### Computed band gap and volume per atom of crystals that contain gallium

This table covers 11 crystals that contain gallium. Their band gap and volume per atom were obtained from calculations with PBE+D3 in GPAW. The mean atomic mass is determined by the formula and is independent of the calculations.

| crystal | structure | band gap (eV) | mean atomic mass (u) | volume per atom (Å³) |
|---|---|---|---|---|
| Ga4As3N | P-43m | 0.0 | 65 | 20.06 |
| GaInSbAs | Pmm2 | 0.0 | 95 | 29.06 |
| GaIn2As3 | I-4m2 | 0.0 | 87 | 26.89 |
| GaInAs2 | Cm | 0.0 | 84 | 25.99 |
| Ga3InAs4 | P-43m | 0.0 | 78 | 24.77 |
| Ga3InSb4 | P-43m | 0.0 | 101 | 30.79 |
| Ga2AsP | P2_1/m | 0.5 | 61 | 22.36 |
| GaInP2 | R3m | 0.6 | 62 | 23.33 |
| Ga3InN4 | P-43m | 0.9 | 48 | 12.84 |
| Ga3InP4 | P-43m | 1.1 | 56 | 22.08 |
| AlGa2P3 | P3m1 | 1.6 | 43 | 20.82 |

The volume per atom and the mean atomic mass tend to rise together in this table. One departure from the trend concerns Ga2AsP and Ga4As3N. The volume per atom is 22.36 Å³ for Ga2AsP and 20.06 Å³ for Ga4As3N, while the mean atomic mass is 61 u and 65 u respectively, so the mean atomic mass of Ga2AsP is lower. Among the crystals listed, Ga3InSb4 has the largest volume per atom, at 30.79 Å³, and Ga3InN4 the smallest volume per atom, at 12.84 Å³. As is common for PBE+D3, the calculated band gaps tend to fall below the measured ones.